### Band gap, volume per atom, density and Young's modulus for crystals that contain arsenic

The table below lists the band gap, volume per atom, density and Young's modulus of 15 crystals that contain arsenic, all calculated with r2SCAN in the unnamed plane-wave code.

| crystal | structure | band gap (eV) | volume per atom (Å³) | density (g/cm³) | Young's modulus (GPa) |
|---|---|---|---|---|---|
| In4SbAsP2 | Amm2 | 0.00 | 28.69 | 5.194 | 72.8 |
| MgZnSi2Sb2As2 | C2 | 0.77 | 25.50 | 4.389 | 81.7 |
| Ga4Sb2AsP | Pm | 0.39 | 24.94 | 5.229 | 102.5 |
| Al2Ga2SbAs2P | P2 | 0.83 | 23.68 | 4.348 | 108.8 |
| Al2In2AsP3 | Cmm2 | 1.62 | 23.57 | 3.976 | 102.5 |
| Ga4In2As3P3 | P1 | 1.08 | 23.20 | 4.928 | 109.7 |
| InAs | Immm | 0.00 | 22.97 | 6.859 | 84.5 |
| GaAs | wurtzite | 0.97 | 22.75 | 5.279 | 116.2 |
| Si3As4 | P-43m | 0.68 | 21.60 | 4.217 | 113.3 |
| NbAs | WC type | 0.00 | 17.60 | 7.918 | 258.9 |
| Al5Ga3As4N4 | Cm | 0.00 | 16.63 | 4.367 | 119.9 |
| TaAs2 | I4/mmm | 0.00 | 16.63 | 11.011 | 218.8 |
| Ti2V2Si4As3P | I4mm | 0.00 | 14.71 | 5.320 | 268.3 |
| Fe3As | P6_3/mmc | 0.00 | 12.63 | 7.972 | 125.8 |
| Li6AsPO8 | Pm | 5.58 | 9.96 | 2.870 | 108.7 |

- Of the crystals in the table, Ti2V2Si4As3P has the highest Young's modulus, 268.3 GPa, and In4SbAsP2 the lowest, 72.8 GPa.
- If we order the crystals by volume per atom, the Young's modulus mostly falls along the list.
- A case that runs against it is NbAs, whose volume per atom of 17.60 Å³ exceeds the 9.96 Å³ of Li6AsPO8, while its Young's modulus of 258.9 GPa is higher than the value for Li6AsPO8, 108.7 GPa.
- The trend also fails for Al2Ga2SbAs2P and InAs: Al2Ga2SbAs2P has the larger volume per atom of the two (23.68 Å³ against 22.97 Å³), but its Young's modulus is higher, 108.8 GPa compared with 84.5 GPa for InAs.
- Splitting the table helps: the 4 crystals that contain antimony average 91.5 GPa in Young's modulus, while the others average 147.9 GPa.

It is worth remembering that calculations like these do not show which of the crystals can be made. Some exist only on paper.